Calculated median optical transition energy, extinction coefficient at 193 nm and band gap of crystals that contain tellurium

The table below lists the median optical transition energy, extinction coefficient at 193 nm and band gap of 12 crystals that contain tellurium, calculated at the HSE06 level with VASP 6.6.1. Mean atomic masses are taken from the formulae rather than from the calculations.

```
crystal	structure	median optical transition energy (eV)	extinction coefficient at 193 nm	mean atomic mass (u)	band gap (eV)
TeO2	P4_12_12	7.91	1.172	53.2	4.168
Al2TeS2	I4_1md	6.91	1.761	49.1	3.571
Al2TeSeS	Cc	6.63	2.007	58.5	3.452
AlGaTeS2	Imm2	6.63	1.834	57.7	2.948
AlGaTeS2	Pmm2	6.62	1.887	57.7	3.202
Ga2TeS2	I4_1md	6.43	1.873	66.2	3.079
Ga2TeSeS	Cc	6.15	1.953	75.6	2.804
CdCu2SiTe4	I-4	4.71	2.143	97.2	1.404
CdCu2SiTe4	Ama2	4.68	2.032	97.2	1.240
CdCu2SiTe4	I-42m	4.65	1.981	97.2	1.313
CdCu2SiTe4	Aem2	4.64	2.145	97.2	1.227
Ge3PbTe4	R3m	2.68	2.135	116.9	0.867
```

At the top of the range for median optical transition energy is TeO2, with 7.91 eV. At the bottom is Ge3PbTe4, with 2.68 eV. A larger band gap tends to go with a higher median optical transition energy, although not in every case.

AlGaTeS2 (Pmm2) and AlGaTeS2 (Imm2) are an exception: the band gap of AlGaTeS2 (Pmm2) is larger (3.202 eV against 2.948 eV), but its median optical transition energy of 6.62 eV is lower than that of AlGaTeS2 (Imm2) (6.63 eV). Splitting the table, the 6 crystals that contain sulfur give a mean median optical transition energy of 6.56 eV and the others 4.88 eV.